**Volume per atom and minimum direct gap in crystals of space group Imm2**

Below you find the volume per atom and minimum direct gap of 7 crystals of space group Imm2. None of these values were measured. They were calculated with PBEsol in CP2K 2026.2.

| crystal | volume per atom (Å³) | minimum direct gap (eV) |
|---|---|---|
| ZrSi2GeO8 | 9.67 | 2.273 |
| Ga2InAs2P | 23.86 | 0.286 |
| Si2GeSnO8 | 9.54 | 2.101 |
| WMo2TeO12 | 14.01 | 0.384 |
| Ga2B3PN4 | 9.16 | 0.900 |
| ZrHfTiO6 | 10.24 | 1.808 |
| SiGe2 | 22.54 | 0.823 |

The volume per atom and the minimum direct gap tend to move in opposite directions. Where the volume per atom is larger, the minimum direct gap is usually smaller. A few crystals may not follow this. Here is one exception. The volume per atom of ZrSi2GeO8 is 9.67 Å³, and that of Ga2B3PN4 is 9.16 Å³. So ZrSi2GeO8 has the larger volume per atom. But the minimum direct gap of ZrSi2GeO8 is larger: 2.273 eV, compared with 0.900 eV for Ga2B3PN4. Which crystal has the largest volume per atom? The answer is Ga2InAs2P, with 23.86 Å³. The smallest volume per atom is found for Ga2B3PN4, with 9.16 Å³.